## Calculated maximum shift of a host atom and defect formation energy of point defects in crystals that contain germanium

I calculated the maximum shift of a host atom and defect formation energy of 8 point defects in crystals that contain germanium with PET-MAD-S 1.6, using UPET, and collect the results in the table below.

| crystal | crystal structure | defect | max. shift of a host atom (Å) | defect formation energy (eV) |
|---|---|---|---|---|
| Si14GeSn | P-42m | Si vacancy (site 4 of 5), cell of 31 atoms | 1.16 | 2.57 |
| Zr2Ge2PCl | P4mm | Cl-on-Ge antisite, cell of 24 atoms | 0.14 | 1.03 |
| Ti3Co3Si2Ge | P-62m | Ge-on-Si antisite, cell of 27 atoms | 0.07 | 0.50 |
| Si2Ge3C | Cm | Si vacancy (next to 2 C), cell of 35 atoms | 0.50 | 1.87 |
| Si2GeSn | Pmm2 | Sn interstitial, cell of 33 atoms | 2.32 | 3.67 |
| Si5Ge3 | R3m | Si-on-Ge antisite (site 3 of 3), cell of 32 atoms | 0.04 | -0.01 |
| Pd5PtSi2Ge | Pm | Ge-on-Pd antisite (site 5 of 5), cell of 27 atoms | 0.31 | 1.84 |
| Ge7C | P3m1 | C-on-Ge antisite (site 3 of 7), cell of 32 atoms | 0.40 | 2.34 |

Of the crystals in the table, the Sn interstitial in Si2GeSn has the largest maximum shift of a host atom, 2.32 Å, and the Si-on-Ge antisite in Si5Ge3 has the smallest, 0.04 Å. Crystals with a higher defect formation energy tend to have a larger maximum shift of a host atom as well, although the trend is not strict. The trend breaks down for the C-on-Ge antisite in Ge7C relative to the Si vacancy in Si2Ge3C. Its defect formation energy is higher, at 2.34 eV against 1.87 eV, but its maximum shift of a host atom is smaller, at 0.40 Å against 0.50 Å.

Defect energies are for neutral defects, with atoms taken from or returned to the pure elements.